Calculated mean nearest-neighbour distance and formation energy of crystals of three elements

Below you will find 13 crystals of three elements. Their mean nearest-neighbour distance and formation energy were computed with r2SCAN in VASP 6.6.1. The mean atomic mass in the table is not a calculated result. It follows directly from the formula.

```
crystal	mean nearest-neighbour distance (Å)	mean atomic mass (u)	formation energy (eV/atom)
RbTl6Au4 (P-6m2)	3.013	190.88	-0.14
BaPdTe (I4_1md)	2.987	123.78	-1.35
Ni2SnBi (P-6m2)	2.579	111.27	-0.10
InCu2Ag (P-6m2)	2.535	87.45	0.20
In4NiCu7 (P-3m1)	2.627	80.23	0.02
TiTaAl2 (I4/mmm)	2.816	70.70	-0.39
MoSiGe (Cmmm)	2.619	65.55	-0.25
TaNb6N7 (R-3)	2.142	59.75	-1.16
WSiC2 (Pm)	1.909	58.99	0.25
Cu3SbS4 (Amm2)	2.300	55.08	-0.26
NaSnN (P6_3mc)	2.296	51.90	-0.21
ScNbB2 (Pmc2_1)	2.137	39.87	-0.66
Zn3CoF8 (C2/m)	2.015	33.92	-2.52
```

The largest mean nearest-neighbour distance in the table belongs to RbTl6Au4 (3.013 Å). The smallest mean nearest-neighbour distance belongs to WSiC2 (1.909 Å). Crystals with a larger mean nearest-neighbour distance tend to have a higher mean atomic mass as well, though not in every case. Not every pair follows this. For TiTaAl2 the mean nearest-neighbour distance is 2.816 Å and the mean atomic mass is 70.70 u. For Ni2SnBi they are 2.579 Å and 111.27 u. So the larger mean nearest-neighbour distance here comes with the lower mean atomic mass. RbTl6Au4 and BaPdTe almost match in mean nearest-neighbour distance, at 3.013 Å and 2.987 Å, but differ clearly in mean atomic mass, at 190.88 u and 123.78 u.